# Calculated layer spacing, minimum direct gap, energy above the bulk and effective hole mass for sheets that contain sulfur

Below are the layer spacing, minimum direct gap, energy above the bulk and effective hole mass for 7 sheets that contain sulfur. All values are my own calculations, done with rev-vdW-DF2 in VASP.

```
crystal         form  layer spacing (Å)  minimum direct gap (eV)  energy above the bulk (J/m²)  hole mass (mₑ)
SnS2        2 layers               5.88                      1.6                          0.29           0.441
ZrPtSe2S2   2 layers               5.92                      0.8                          0.36           0.662
Sn2SeS3     3 layers               5.95                      0.9                          0.30           0.470
MoS2        5 layers               6.22                      1.7                          0.39           0.804
W3Se2S4     2 layers               6.36                      1.3                          0.39           1.251
ZnSnSeS     2 layers               7.96                      1.5                          0.30           1.822
Ge2Sn2Se3S  2 layers              11.30                      0.9                          0.56           0.281
```

I get the highest energy above the bulk for Ge2Sn2Se3S, at 0.56 J/m², and the lowest energy above the bulk for SnS2, at 0.29 J/m². As a rule in this table, a higher energy above the bulk goes together with a larger layer spacing. One pair that does not fit is MoS2 (energy above the bulk 0.39 J/m², layer spacing 6.22 Å) and ZnSnSeS (energy above the bulk 0.30 J/m², layer spacing 7.96 Å). The energy above the bulk of MoS2 is higher, and still its layer spacing is smaller.